We calculated the effective electron mass and Young's modulus of 19 crystals that contain germanium with r2SCAN in the unnamed code. The table gives the values.

```
crystal                    electron mass (mₑ)  Young's modulus (GPa)
Cd2SiGeAs4 (I-4)                        0.049                   84.1
GeSn5N8 (I-4)                           0.105                  133.0
Si2GePb3C6 (P31m)                       0.127                  240.3
Si9GeSn2 (Fmm2)                         0.194                  108.6
CaGeO3 (cubic perovskite)               0.229                  334.6
Ge3N4 (P6_3/m)                          0.255                  230.2
SiGeSn2O8 (P2/m)                        0.264                  325.9
SiGeSn2O8 (Cmm2)                        0.264                  327.9
TiGeO3 (cubic perovskite)               0.291                  237.8
ScGa11Ge6O30 (P1)                       0.302                  182.3
MgGe2O5 (Cmcm)                          0.323                  214.2
HfGeO4 (I4_1md)                         0.359                  279.5
Sr4GeSnO8 (C2/m)                        0.384                  191.6
ZrGeO4 (Cmmm)                           0.405                  296.3
GeO2 (P4_12_12)                         0.447                   54.5
SiGeO4 (F-43m)                          0.505                  119.0
ScAuGe (half-Heusler)                   0.643                  120.6
Zr3TiNi4Ge4 (P-43m)                     0.753                  222.7
ZrTi3Ni4Ge4 (P-43m)                     0.879                  230.3
```

In this set, the effective electron mass was largest for ZrTi3Ni4Ge4, with 0.879 mₑ, and smallest for Cd2SiGeAs4, with 0.049 mₑ. The values did not reveal any clear link between the Young's modulus and the effective electron mass. For Ge3N4 and ZrTi3Ni4Ge4, the Young's modulus was almost the same (230.2 GPa and 230.3 GPa), while the effective electron mass was clearly different (0.255 mₑ and 0.879 mₑ).